# Crystals of three elements: volume per atom and density from calculation

Using VASP 6.6.1, the volume per atom and density of the 12 crystals of three elements collected in this table were computed with r2SCAN. The column of mean atomic masses is derived from the formulas rather than computed.

```
crystal	structure	volume per atom (Å³)	density (g/cm³)	mean atomic mass (u)
LiMoO2	R-3m	8.9	6.3	33.7
GeSn5C4	R3m	18.4	6.4	71.4
Al3Cu3Ru4	Cm	13.1	8.6	67.6
TaSiAs	P4/nmm	16.1	9.8	94.7
LiMgP	half-Heusler	17.9	1.9	20.7
CdPbTe2	I4/mcm	30.6	7.8	143.7
Nb3WO8	Cmmm	11.6	7.0	49.2
MgInGe	half-Heusler	24.2	4.8	70.6
HfAlNi2	Heusler	13.7	9.8	80.7
YTaSe4	C2/c	25.0	6.5	97.6
NaTiO3	P4mm	13.0	3.0	23.8
Cd2TeS	I-42d	30.0	5.3	96.1
```

In most cases, a larger volume per atom goes together with a higher mean atomic mass. Compared with Al3Cu3Ru4, LiMgP has a larger volume per atom (17.9 Å³ vs. 13.1 Å³) and still a lower mean atomic mass (20.7 u vs. 67.6 u), contrary to the trend. Of all entries, LiMoO2 has the smallest volume per atom at 8.9 Å³, whereas CdPbTe2 reaches 30.6 Å³, the largest volume per atom listed.